Elastic constant C12 and formation energy of crystals that contain magnesium

The elastic constant C12 and formation energy shown here for 18 crystals that contain magnesium were not measured but calculated, with PET-OMAD-S as implemented in UPET 0.3.1.

| crystal | structure | C12 (GPa) | formation energy (eV/atom) |
|---|---|---|---|
| Mg6AsP3 | R-3m | 30.3 | −0.463 |
| MgSnTeSe | R3m | 30.6 | −0.668 |
| Mg5Te3Se2 | R3m | 31.6 | −0.961 |
| BaMg2P2 | P-3m1 | 32.0 | −0.936 |
| Mg3In2 | R-3m | 34.1 | −0.036 |
| MgHgTe2 | P3m1 | 34.2 | −0.470 |
| Lu2Mg9Sc | P-3m1 | 34.9 | 0.009 |
| CaMg14Ta | P-6m2 | 36.0 | 0.117 |
| MgSiGe | R3m | 36.9 | −0.041 |
| Mg3TeS2 | P3m1 | 37.2 | −1.171 |
| Mg3Sb2P4 | P-43m | 44.4 | −0.093 |
| MgInGe | half-Heusler | 46.6 | −0.006 |
| MgS | wurtzite | 47.6 | −1.427 |
| MgPb2SeS2 | I4/mmm | 51.8 | −0.772 |
| MgSc3B8 | P6/mmm | 54.1 | −0.697 |
| MgCdAgSn | F-43m | 69.2 | −0.020 |
| MgAlAu2 | P6_3/mmc | 83.8 | −0.526 |
| Mg2HgPt | P6_3/mmc | 122.9 | −0.441 |

The elastic constant C12 ranged from 30.3 GPa for Mg6AsP3 to 122.9 GPa for Mg2HgPt. Within this set of crystals, the formation energy and the elastic constant C12 showed no clear connection.